# The substitution energy and density of states near the Fermi level of germanium-doped crystals that contain ruthenium

Using PBEsol in VASP, we calculated the substitution energy and density of states near the Fermi level of 7 germanium-doped crystals that contain ruthenium, and the results are collected in the table below.

<table>
<tr><th>crystal</th><th>crystal structure</th><th>defect</th><th>substitution energy (eV)</th><th>DOS within 0.4 eV of the Fermi level (states/eV per atom)</th></tr>
<tr><td>Ru4AsP</td><td>P4mm</td><td>Ge-doped, cell of 24 atoms</td><td>0.0</td><td>1.010</td></tr>
<tr><td>AlRu</td><td>R-3m</td><td>Ge-doped, −1.5% biaxial strain in the (111) plane, cell of 32 atoms</td><td>0.3</td><td>0.681</td></tr>
<tr><td>Co3RuSi4</td><td>R3</td><td>Ge-doped, cell of 32 atoms</td><td>0.9</td><td>0.521</td></tr>
<tr><td>LaRu2Si2</td><td>I4/mmm</td><td>Ge-doped, cell of 25 atoms</td><td>0.5</td><td>0.485</td></tr>
<tr><td>Al2Ru</td><td>P4/mmm</td><td>Ge-doped, cell of 24 atoms</td><td>0.5</td><td>0.373</td></tr>
<tr><td>Al4CuRu</td><td>R-3m</td><td>Ge-doped, cell of 24 atoms</td><td>0.0</td><td>0.360</td></tr>
<tr><td>Al3Ru2</td><td>I4/mmm</td><td>Ge-doped, cell of 25 atoms</td><td>0.3</td><td>0.296</td></tr>
</table>

- There is no obvious pattern linking the density of states near the Fermi level to the substitution energy in this set.
- For density of states near the Fermi level, Ge-doped Ru4AsP sits at the upper end of the table with 1.010 states/eV per atom and Ge-doped Al3Ru2 at the lower end with 0.296 states/eV per atom.
- Averaged over the 4 crystals that contain aluminium, the density of states near the Fermi level is 0.427 states/eV per atom. For the others, it is 0.672 states/eV per atom.